Density and mean nearest-neighbour distance of crystals that contain aluminium

I calculated the density and mean nearest-neighbour distance of 14 crystals that contain aluminium with PBEsol, using VASP, and collected the results in the following table.

```
crystal              density (g/cm³)  mean nearest-neighbour distance (Å)
Al2AsP (Cc)                      3.1                                 2.39
KAl2Ga (F-43m)                   3.2                                 3.03
Al7GaN8 (P3m1)                   3.6                                 1.90
Ti2Al6Mo (C222)                  4.1                                 2.65
Al2Ga4As3P3 (C2)                 4.2                                 2.39
YSc3Al2O9 (P3m1)                 4.4                                 2.06
Al4BiAs3 (P3m1)                  4.5                                 2.50
LaAl2 (Cmmm)                     4.7                                 2.94
Al3GaIn2Sb3As3 (Cm)              4.9                                 2.56
AlIn5As5P (Pm)                   5.2                                 2.56
InAlSb2 (P-6m2)                  5.2                                 2.80
YAlGa2O6 (R3)                    5.6                                 1.95
Al5CuRh2 (Pm)                    6.0                                 2.55
AlRu2Mo3 (P4/mmm)                9.8                                 2.69
```

At the top end, the mean nearest-neighbour distance of KAl2Ga was 3.03 Å. At the bottom end was Al7GaN8, with a mean nearest-neighbour distance of 1.90 Å. Across the table, the density did not follow the mean nearest-neighbour distance in any clear way. Although the mean nearest-neighbour distance of Ti2Al6Mo (2.65 Å) was very close to that of AlRu2Mo3 (2.69 Å), the density was clearly different: 4.1 g/cm³ for Ti2Al6Mo and 9.8 g/cm³ for AlRu2Mo3.